Table of density, formation energy and mean nearest-neighbour distance, crystals that contain strontium

This entry records calculated density, formation energy and mean nearest-neighbour distance for 9 crystals that contain strontium. All values were obtained with r2SCAN as implemented in the unnamed code.

| crystal | density (g/cm³) | formation energy (eV/atom) | mean nearest-neighbour distance (Å) |
|---|---|---|---|
| NaSrHg2 (Heusler) | 7.5 | −0.40 | 3.33 |
| Sr6GeSnO2 (Pmma) | 4.7 | −1.64 | 2.75 |
| RbSr2AsBr2 (P-6m2) | 3.9 | −1.85 | 3.25 |
| Sr2CaRu3O9 (P4/mmm) | 6.1 | −2.00 | 2.12 |
| CsSrBr3 (Pnma) | 3.9 | −2.40 | 3.15 |
| SrCaGe2O6 (P4/mmm) | 5.7 | −2.43 | 2.04 |
| BaSrZrSnO6 (I4/mmm) | 6.2 | −3.02 | 2.23 |
| Sr2TiNbO6 (P4/mmm) | 5.4 | −3.29 | 2.13 |
| Sr3Zr2NbO9 (P-3m1) | 5.4 | −3.37 | 2.21 |

For these crystals, knowing the mean nearest-neighbour distance gives little indication of the density.